### The maximum atomic spin moments of crystals of space group P4/mmm that contain palladium

The calculations cover 7 crystals of space group P4/mmm that contain palladium. They were run with r2SCAN in the unnamed plane-wave code. The table collects the resulting maximum atomic spin moments. Before these calculations, all structures had been relaxed with PBEsol. Unlike the other columns, the mean atomic mass is not computed. It is taken from the formula.

```
crystal	max. spin moment of an atom (μB)	mean atomic mass (u)
Fe2CoPd	3.11	69.26
Mn2ZnPd	3.89	70.42
ZnFe2Pd	3.07	70.87
Fe6PdPt	3.02	79.57
Fe4CoPd5	3.21	81.44
NiPd	0.94	82.56
Fe5Pd4Pt	3.22	90.00
```

The largest maximum atomic spin moment in the table is that of Mn2ZnPd. The smallest is that of NiPd. In this table, knowing the mean atomic mass of a crystal tells us little about its maximum atomic spin moment.